### Summary of shear modulus, density of states at the Fermi level and formation energy in crystals that contain nickel

Using the unnamed code with r2SCAN, we computed shear modulus, density of states at the Fermi level and formation energy for 9 crystals that contain nickel. The values follow.

```
crystal            shear modulus (GPa)  DOS at the Fermi level (states/eV per atom)  formation energy (eV/atom)
NbNiMo2 (Heusler)                 46.1                                         1.59                        0.26
NiSi2 (I4/mmm)                    35.4                                         0.47                        0.11
Ni2AgSn (Heusler)                 35.5                                         0.53                        0.01
NiCu6Pt (Fm-3m)                   58.0                                         0.46                       -0.05
Ni2AuSn (Heusler)                 29.3                                         0.50                       -0.06
ZnNiSn2 (P-3m1)                   39.8                                         0.37                       -0.11
NiSi2 (fluorite)                  59.7                                         0.27                       -0.35
NiSi (Pmmn)                       78.9                                         0.25                       -0.41
NiSi (Pnma)                       91.1                                         0.26                       -0.48
```

Where the formation energy is higher, the density of states at the Fermi level is usually higher too. This does not hold for NiSi2 (I4/mmm) and Ni2AgSn. Although NiSi2 (I4/mmm) has the higher formation energy (0.11 eV/atom against 0.01 eV/atom), its density of states at the Fermi level of 0.47 states/eV per atom is lower than the 0.53 states/eV per atom of Ni2AgSn. With 1.59 states/eV per atom, NbNiMo2 tops the table in density of states at the Fermi level. At the bottom is NiSi (Pmmn), with 0.25 states/eV per atom.